### Effective electron mass and band gap of crystals that contain oxygen

This table covers effective electron mass and band gap for 9 crystals that contain oxygen. The numbers come from calculations. They were run in CP2K 2026.2 with rev-vdW-DF2. The structures came from an earlier relaxation. That relaxation used r2SCAN. The atomic mass column needs no calculation. The formula fixes it.

```
crystal	mean atomic mass (u)	electron mass (mₑ)	band gap (eV)
Na2MoO4 (spinel)	29.42	4.43	4.462
MgSc4ZnO8 (F-43m)	28.39	0.56	3.525
ScTaO4 (P2_1)	48.32	2.07	3.180
Si3SnO8 (P2/m)	27.58	0.41	3.033
YNbO4 (P2_1)	40.97	1.66	2.681
Ba2ZrPbO6 (I4/m)	66.91	0.36	2.257
Ba3ZrTi2O9 (Pmm2)	49.53	0.70	2.083
BaTiO3 (cubic perovskite)	46.64	0.56	1.713
Ba2ScNbO6 (P4/mmm)	50.85	0.43	0.505
```

A higher mean atomic mass mostly goes with a smaller band gap. The link is not strict. Na2MoO4 and Si3SnO8 break this trend. Na2MoO4 has the higher mean atomic mass of the two, 29.42 u against 27.58 u. Yet its band gap is larger: 4.462 eV against 3.033 eV. Split the table into two groups. The 4 crystals that contain barium have a mean band gap of 1.640 eV. The rest average 3.376 eV.